This table covers 8 films with (100) faces and gives mean nearest-neighbour distance and surface energy for each. The values come from PET-OMAD-S calculations run in UPET.

| crystal | crystal structure | film | mean nearest-neighbour distance (Å) | surface energy (J/m²) |
|---|---|---|---|---|
| ZrHfAu4(100) | C2/m | 8.7 Å | 2.8390 | 1.63 |
| Zr4ZnPt(100) | C2/m | 5.4 Å | 2.7465 | 2.07 |
| LaAl3Au(100) | I4mm | 8.7 Å | 2.6734 | 1.12 |
| TaAs2(100) | C2/m | 16.2 Å | 2.5959 | 1.57 |
| TiMoSi2Ge2(100) | C2 | 4.2 Å | 2.5524 | 1.50 |
| Ga2In3As4P(100) | Imm2 | 8.4 Å | 2.5060 | 0.56 |
| Al2Cu(100) | I4/mcm | 8.9 Å | 2.4802 | 1.47 |
| ZrO2(100) | P4_2/nmc | 7.2 Å | 2.0084 | 1.12 |

Zr4ZnPt(100) has the highest surface energy in the table, 2.07 J/m². Ga2In3As4P(100) has the lowest surface energy, 0.56 J/m². Where the surface energy is higher, the mean nearest-neighbour distance is mostly larger too. TiMoSi2Ge2(100) breaks the tendency. With 1.50 J/m², its surface energy is higher than the 1.12 J/m² of LaAl3Au(100). Its mean nearest-neighbour distance of 2.5524 Å is smaller than the 2.6734 Å of LaAl3Au(100).